Each row of the table is one of 18 films that contain nitrogen. The columns give the ionisation energy, band gap and mean nearest-neighbour distance. These are results of r2SCAN+D3(BJ) calculations in the unnamed code.

```
crystal,crystal structure,film,ionisation energy (eV),band gap (eV),mean nearest-neighbour distance (Å)
Lu3InN4(010),C2/m,5.0 Å,3.4,0.15,2.174
In5AsP3N(010),Imm2,6.1 Å,4.9,0.27,2.428
Al2InAsN2(11-20),P3m1,5.2 Å,5.0,0.43,1.978
MgZn2N2(10-11),P-3m1,10.2 Å,3.8,0.61,2.042
ScInN2(11-20),R-3m,11.5 Å,4.2,0.65,2.187
Mg3N2(11-20),R-3c,8.1 Å,2.9,0.75,2.031
ScN(001),rock salt,4.5 Å,3.4,0.86,2.130
MgGeN2(11-20),P3m1,8.1 Å,5.0,1.18,1.849
NaScZn4N4(100),P2/m,17.3 Å,3.7,1.20,2.055
Si6As2N4O3(010),–,"8 Å, As at the surface",5.2,1.31,1.712
Li5NCl2(11-20),R-3m,3.6 Å,3.1,1.41,2.043
ZnSiN2(11-20),P3m1,4.6 Å,5.7,1.46,1.745
Si3N4(0001),P6_3/m,4.4 Å,6.0,1.69,1.659
Si6Sb2N4O3(010),–,"8 Å, Sb at the surface",4.4,1.73,1.749
CdCN2(11-20),R-3m,5.3 Å,5.1,2.54,1.469
AlN(11-20),P6_3/mmc,9.9 Å,4.8,2.60,1.881
Ca2PN3(001),Cmce,11.2 Å,4.3,2.97,1.873
Si2N2O(010),–,"8 Å, N at the surface",6.8,3.58,1.641
```

The largest mean nearest-neighbour distance in the table belongs to In5AsP3N(010), at 2.428 Å. The smallest belongs to CdCN2(11-20), at 1.469 Å. As a rule, a larger mean nearest-neighbour distance goes with a smaller band gap in this table. Compare AlN(11-20) with Si6As2N4O3(010). AlN(11-20) has a mean nearest-neighbour distance of 1.881 Å, Si6As2N4O3(010) one of 1.712 Å. Still, AlN(11-20) has a larger band gap, with 2.60 eV against 1.31 eV. MgGeN2(11-20) and AlN(11-20) have nearly the same mean nearest-neighbour distance: 1.849 Å and 1.881 Å. Their band gaps differ clearly: 1.18 eV and 2.60 eV.